Here are 16 crystals that contain silicon. For each one we give the mean nearest-neighbour distance, formation energy, density of states near the Fermi level and density, calculated with PBEsol in Quantum ESPRESSO.

\begin{tabular}{lrrrr}
\hline
crystal & mean nearest-neighbour distance (Å) & formation energy (eV/atom) & DOS within 0.2 eV of the Fermi level (states/eV per atom) & density (g/cm³) \\
\hline
SiPbH8 (Amm2) & 1.10 & 0.27 & 0.14 & 4.373 \\
Si5GeC2 (Cm) & 1.91 & 0.43 & 0.27 & 3.267 \\
SiSn2C (Cm) & 2.19 & 0.54 & 0.19 & 5.649 \\
NiSi (zinc blende) & 2.20 & 0.27 & 0.47 & 4.390 \\
Zr2SiO3 (P-6m2) & 2.27 & -1.99 & 0.49 & 5.533 \\
Ni3IrSi3Ge (Pm) & 2.32 & -0.54 & 0.27 & 8.511 \\
FeRuSi4 (R-3m) & 2.32 & -0.36 & 0.55 & 5.454 \\
NiPtSi (Amm2) & 2.33 & -0.63 & 0.23 & 12.167 \\
NiRuSi4 (R-3m) & 2.35 & -0.41 & 0.35 & 5.422 \\
CoRuSiGe (Pmn2\_1) & 2.36 & -0.41 & 0.61 & 8.307 \\
NiPdSi (half-Heusler) & 2.39 & -0.19 & 0.59 & 7.586 \\
VSiGe (Fdd2) & 2.50 & -0.36 & 0.60 & 6.296 \\
Cu3Pd3Si2 (Pmmm) & 2.58 & -0.32 & 0.54 & 9.194 \\
Sc2ZnCuSi4 (P-4m2) & 2.58 & -0.47 & 0.44 & 4.534 \\
TiPtSi2 (Pmmm) & 2.60 & -0.66 & 0.54 & 8.935 \\
SrCd2Si2 (P-3m1) & 2.74 & -0.03 & 0.59 & 5.070 \\
\hline
\end{tabular}

In most cases a larger mean nearest-neighbour distance goes with a higher density of states near the Fermi level. Sc2ZnCuSi4 and FeRuSi4 break the pattern. Sc2ZnCuSi4 has the larger mean nearest-neighbour distance, at 2.58 Å against 2.32 Å. Its density of states near the Fermi level, 0.44 states/eV per atom, is lower than the 0.55 states/eV per atom of FeRuSi4. The same happens with TiPtSi2 and CoRuSiGe. TiPtSi2 has a larger mean nearest-neighbour distance than CoRuSiGe (2.60 Å vs. 2.36 Å). But the density of states near the Fermi level of TiPtSi2 is lower: 0.54 states/eV per atom vs. 0.61 states/eV per atom. The mean nearest-neighbour distance spans a range from 1.10 Å for SiPbH8 to 2.74 Å for SrCd2Si2. A similar mean nearest-neighbour distance does not mean a similar density of states near the Fermi level. NiRuSi4 and CoRuSiGe show this: 2.35 Å and 2.36 Å for the mean nearest-neighbour distance, but 0.35 states/eV per atom and 0.61 states/eV per atom for the density of states near the Fermi level.